### Surface energy, electron affinity, mean nearest-neighbour distance and band gap of films that contain indium

We now look at 9 films that contain indium. Their surface energy, electron affinity, mean nearest-neighbour distance and band gap, as given below, come from PBEsol calculations carried out in VASP.

```
crystal,crystal structure,film,surface energy (J/m²),electron affinity (eV),mean nearest-neighbour distance (Å),band gap (eV)
InAs(11-20),wurtzite,4.3 Å,0.4,3.590,2.583,1.728
YScIn2N4(11-20),R-3m,6.7 Å,2.0,3.785,2.166,0.280
AlInCu2O4(11-20),R-3m,4.6 Å,1.1,4.240,1.855,0.382
In2Se3(110),Imm2,7.7 Å,0.4,4.474,2.526,1.443
ScAl2InN4(110),Imma,8.7 Å,1.1,2.945,2.075,1.435
GaIn3Te4(100),I-42m,8.3 Å,0.2,4.544,2.841,0.414
In2O3(100),Pbcn,16.0 Å,1.2,5.005,2.122,0.920
Al2InP3(010),Imm2,5.9 Å,1.0,5.221,2.378,0.335
Ga2InSbP2(11-20),P3m1,6.1 Å,0.5,4.811,2.447,0.203
```

The largest mean nearest-neighbour distance in the table belongs to GaIn3Te4(100) (2.841 Å). The smallest mean nearest-neighbour distance belongs to AlInCu2O4(11-20) (1.855 Å). Crystals with a higher surface energy mostly have a smaller mean nearest-neighbour distance, although this is a tendency rather than a strict rule. Not every pair follows this. Although YScIn2N4(11-20) has a higher surface energy than AlInCu2O4(11-20) (2.0 J/m² against 1.1 J/m²), its mean nearest-neighbour distance is larger (2.166 Å against 1.855 Å).